### Table of electron affinity, ionisation energy and energy above the bulk for sheets that contain sulfur

We consider 10 sheets that contain sulfur. Their electron affinity, ionisation energy and energy above the bulk were calculated with GPAW 26.7.0 at the PBE+D3(BJ) level and are listed below.

```
crystal                 form  electron affinity (eV)  ionisation energy (eV)  energy above the bulk (J/m²)
HfSnS4              2 layers                    6.21                   6.526                          0.36
HfTiS4              2 layers                    5.70                   6.011                          0.47
Hf2TiSnS8       single layer                    5.68                   6.353                          0.39
Ti2Sn3S10       single layer                    5.49                   6.379                          0.37
ZrHfS4              3 layers                    5.36                   6.341                          0.42
ZrHf2S6             4 layers                    5.32                   6.308                          0.42
ZrHf4S10        single layer                    5.20                   6.348                          0.40
ZrHf2Se4S2      single layer                    5.04                   5.633                          0.42
Al2Cu2Bi2S3Cl8  single layer                    4.82                   6.191                          0.24
In4Te2SeS           2 layers                    4.33                   5.331                          0.33
```

The electron affinity ranges from 4.33 eV for In4Te2SeS to 6.21 eV for HfSnS4. A tendency can be seen in the table: a larger electron affinity mostly comes with a higher ionisation energy.

Not every pair follows this pattern. For HfTiS4 the electron affinity is 5.70 eV and for ZrHf4S10 it is 5.20 eV, so HfTiS4 has the larger electron affinity, yet the ionisation energy of HfTiS4, 6.011 eV, is lower than the 6.348 eV of ZrHf4S10. Averaged over the 3 crystals that contain tin, the electron affinity is 5.79 eV. For the remaining crystals the mean is 5.11 eV.